Volume per atom, bulk modulus and Young's modulus of crystals that contain lead

This table gives calculated values of volume per atom, bulk modulus and Young's modulus for 11 crystals that contain lead. The calculations were done with r2SCAN+rVV10 in the unnamed code.

| crystal | structure | volume per atom (Å³) | bulk modulus (GPa) | Young's modulus (GPa) |
|---|---|---|---|---|
| PbI2 | P3m1 | 42.40 | 14.14 | 17.7 |
| CaPb3I8 | P-3m1 | 41.92 | 14.17 | 18.6 |
| PbBr2 | P3m1 | 35.12 | 16.19 | 18.6 |
| PbTe | rock salt | 34.17 | 44.88 | 68.0 |
| PbSe | C2/m | 31.77 | 23.33 | 31.3 |
| GeSnPb6Se8 | Cm | 30.53 | 24.47 | 32.0 |
| GePb3Se4 | Pm | 29.89 | 25.01 | 32.6 |
| WPbSe4 | I4_1/a | 28.64 | 35.73 | 22.1 |
| PbSbS2Br | C2/m | 28.19 | 33.36 | 33.4 |
| CdPbS2 | P4/mmm | 23.16 | 68.08 | 85.5 |
| Ba2TiPbO6 | P4mm | 14.25 | 132.78 | 203.1 |

The volume per atom and the bulk modulus tend to move in opposite directions in this table, although not without exception. Compared with GePb3Se4, PbTe has the larger volume per atom (34.17 Å³ against 29.89 Å³), yet its bulk modulus of 44.88 GPa is higher than the 25.01 GPa of GePb3Se4.

A calculation like this says nothing about whether all of these crystals can be made. Some exist only on paper.